## Crystals of three elements: calculated density and shear modulus

Below are 9 crystals of three elements with their density and shear modulus, as calculated using MACE with MACE-MPA-0.

| crystal | structure | density (g/cm³) | shear modulus (GPa) |
|---|---|---|---|
| NiSn3P4 | I-42m | 4.88 | 15 |
| MnFe2Ni | P3m1 | 8.46 | 73 |
| ZrMo2N3 | Cmc2_1 | 8.18 | 120 |
| La8SnPb5 | I-4 | 7.81 | 22 |
| YGaO3 | cubic perovskite | 6.05 | 93 |
| Ta2Al5Ru | P4/mmm | 7.98 | 59 |
| Na3LiO2 | Ibam | 1.93 | 9 |
| HfTa2C3 | Immm | 13.83 | 231 |
| HfWS8 | P422 | 5.25 | 39 |

Density ranges from 1.93 g/cm³ for Na3LiO2 up to 13.83 g/cm³ for HfTa2C3. As a general tendency, a higher density goes with a higher shear modulus in this table. Compare Ta2Al5Ru with YGaO3. The density of Ta2Al5Ru is higher (7.98 g/cm³ against 6.05 g/cm³), yet its shear modulus (59 GPa) is lower than that of YGaO3 (93 GPa).